Here are 13 crystals of three elements. For each I give the density of states near the Fermi level, net spin moment per atom and degree of spin polarisation near the Fermi level as I calculated them at the PBEsol level with VASP.

```
crystal,structure,DOS within 0.2 eV of the Fermi level (states/eV per atom),net moment per atom (μB),degree of spin polarisation (%)
TiNb2O6,P-3m1,0.958,0.032,4.14
VFe2Sn,Heusler,1.059,0.221,75.83
VPtTe4,P2/m,0.597,0.265,47.32
Co2ReGe,Heusler,1.758,0.693,45.74
SrMn2P2,P-3m1,0.684,0.707,14.42
CaMnZn2,P4/nmm,0.715,0.744,48.25
CrHSe2,Cmcm,0.140,0.750,98.69
Co3Ni3Pd4,Cm,1.201,0.889,75.77
Co2NiPd,Cmmm,1.139,1.131,75.15
Fe6GeAs,R-3m,0.734,1.225,1.33
FeCoNi2,P4mm,1.006,1.339,62.10
Fe5Co3Pd2,P4/mmm,0.820,1.990,64.72
Fe3Co2Ni,P4/mmm,1.055,2.032,74.64
```

I looked for a trend between degree of spin polarisation near the Fermi level and density of states near the Fermi level, but the values look scattered.